### Crystals of space group P3m1 that contain tin: density and volume per atom

What follows are calculated density and volume per atom for 12 crystals of space group P3m1 that contain tin. I did the calculations in GPAW at the PBE level. The column with the mean atomic mass is taken from the formula, not from the calculations.

\begin{tabular}{lrrr}
\hline
crystal & mean atomic mass (u) & density (g/cm³) & volume per atom (Å³) \\
\hline
Si12SnC3 & 30.74 & 2.97 & 17.2 \\
Si2GeSn & 61.88 & 4.12 & 24.9 \\
SiGe4Sn & 72.89 & 4.79 & 25.3 \\
Sr2In2SnPb & 121.80 & 6.01 & 33.7 \\
GeSn3C2 & 75.46 & 6.17 & 20.3 \\
Ge2SnPb & 117.79 & 6.24 & 31.4 \\
SnPb2TeS2 & 120.80 & 6.96 & 28.8 \\
VSnPbC & 97.22 & 7.64 & 21.1 \\
CuAg2Sn & 99.50 & 8.84 & 18.7 \\
AgAuSn2 & 135.56 & 9.46 & 23.8 \\
CoCuSnBi & 112.54 & 9.71 & 19.3 \\
CuAuSnBi & 147.05 & 10.64 & 22.9 \\
\hline
\end{tabular}

The density ranges from 2.97 g/cm³ for Si12SnC3 up to 10.64 g/cm³ for CuAuSnBi. As far as I can see, mean atomic mass and density tend to rise together here.

Sr2In2SnPb and VSnPbC don't fit the trend. Although Sr2In2SnPb has the higher mean atomic mass (121.80 u versus 97.22 u), its density is lower: 6.01 g/cm³ against 7.64 g/cm³. For Sr2In2SnPb the volume per atom is 33.7 Å³, against 21.1 Å³ for VSnPbC. That is what makes Sr2In2SnPb less dense, even with its heavier atoms. For the 3 crystals that contain silicon I get a mean density of 3.96 g/cm³, against 7.96 g/cm³ for all the others.